Table: work function, density of states near the Fermi level and surface energy for films that contain nitrogen

What follows are 9 films that contain nitrogen with their work function, density of states near the Fermi level and surface energy. Every value comes from our own PBEsol calculations in CP2K.

```
crystal           crystal structure    film  work function (eV)  DOS within 0.2 eV of the Fermi level (states/eV per atom)  surface energy (J/m²)
Ta3NbN4(100)                   Imm2   5.9 Å                 4.5                                                        0.6                   3.42
TaNbN2(100)                    Imm2   7.3 Å                 4.3                                                        0.5                   3.34
TaVN(100)                    P4/nmm   7.6 Å                 4.0                                                        0.7                   3.40
ZrNb3C2N2(11-20)               P3m1   4.6 Å                 3.7                                                        0.7                   3.17
Hf2NbN3(001)                   Immm  14.2 Å                 3.6                                                        0.4                   3.12
HfTi3N2(010)                   Amm2   7.0 Å                 3.6                                                        0.8                   2.43
TiMoN(11-20)                   P3m1   6.0 Å                 3.4                                                        0.7                   2.93
HfTi2CN2(010)                  Imm2   8.7 Å                 3.1                                                        0.3                   1.66
ZrTi4N5(001)                   Immm   7.6 Å                 3.1                                                        0.5                   2.99
```

There is a rough trend in the table: a larger work function mostly comes with a higher surface energy. For HfTi3N2(010) and ZrTi4N5(001) the rule breaks down. The work function is 3.6 eV for HfTi3N2(010) and 3.1 eV for ZrTi4N5(001), while the surface energy is 2.43 J/m² for HfTi3N2(010) and 2.99 J/m² for ZrTi4N5(001), so the surface energy of HfTi3N2(010) is lower. Averaged over the 3 crystals that contain tantalum, the work function is 4.3 eV, compared with 3.4 eV for the remaining ones.